We report here the densities of states near the Fermi level of 14 crystals that contain tin, as calculated at the PBE level in FLEUR. Prior to these calculations, all structures were relaxed with PBEsol. The mean atomic mass is not a calculated quantity but follows directly from the chemical formula.

```
crystal,mean atomic mass (u),DOS within 0.2 eV of the Fermi level (states/eV per atom)
CuAgSn2 (P3m1),102.21,0.439
Co3NiSiSn (P3m1),63.71,0.995
In2Au2SnSb (P-4m2),144.01,0.394
Cu2AuSn (Ama2),110.69,0.261
Ti3Sn2Sb2 (C2/m),89.22,0.845
CuAu3Sn4 (P-3m1),141.16,0.346
BaNb2SnO6 (P4/mmm),53.78,0.305
Re6GeSnC2 (P4/mmm),133.26,0.964
LaGe2Sn2 (P-3m1),104.32,0.576
Cu6SnPb (Pmm2),88.40,0.273
AuPd2Sn (Ama2),132.13,0.475
NbSnPb2O6 (P4/mmm),72.20,0.343
Re3SnC (Pm-3m),137.87,1.016
InAu3Sn (P2/m),164.89,0.296
```

The highest density of states near the Fermi level in the table is that of Re3SnC (1.016 states/eV per atom), and the lowest is that of Cu2AuSn (0.261 states/eV per atom). We find no evident correlation between the mean atomic mass and the density of states near the Fermi level across these crystals. A similar mean atomic mass does not imply a similar density of states near the Fermi level: Re6GeSnC2 and AuPd2Sn, at 133.26 u and 132.13 u, have densities of states near the Fermi level of 0.964 states/eV per atom and 0.475 states/eV per atom respectively.